Here we compare 7 point defects in crystals that contain oxygen in terms of their distance to the site's neighbours and change in volume per atom. The values were computed with PET-OMat-S, using UPET 0.3.1.

| crystal | crystal structure | defect | mean distance to neighbours (Å) | change in volume (%) |
|---|---|---|---|---|
| BaZr2PbO6 | Pmm2 | Bi-doped, cell of 40 atoms | 2.2978 | 0.17 |
| MgZnO2 | P-4m2 | 25% Au | 2.2720 | 4.02 |
| Ta2O5 | Cmmm | 20% P | 2.4598 | 52.90 |
| La2Ti2O7 | Fd-3m | V-doped, cell of 44 atoms | 1.9951 | −0.13 |
| LaSO | Cmce | 12.5% N | 1.6596 | −1.96 |
| VAg3O4 | C2/c | Pb-doped, cell of 32 atoms | 2.4964 | 1.92 |
| BaMgMnO3 | Imm2 | Li-doped, cell of 36 atoms | 2.1907 | −1.28 |

There is a general tendency for the distance to the site's neighbours to be larger where the change in volume per atom is larger. Compare MgZnO2 with 25% Au with Bi-doped BaZr2PbO6. Although MgZnO2 with 25% Au has the larger change in volume per atom (4.02 % versus 0.17 %), its distance to the site's neighbours of 2.2720 Å is smaller than that of Bi-doped BaZr2PbO6, which is 2.2978 Å. The distance to the site's neighbours spans a range from 1.6596 Å for LaSO with 12.5% N to 2.4964 Å for Pb-doped VAg3O4.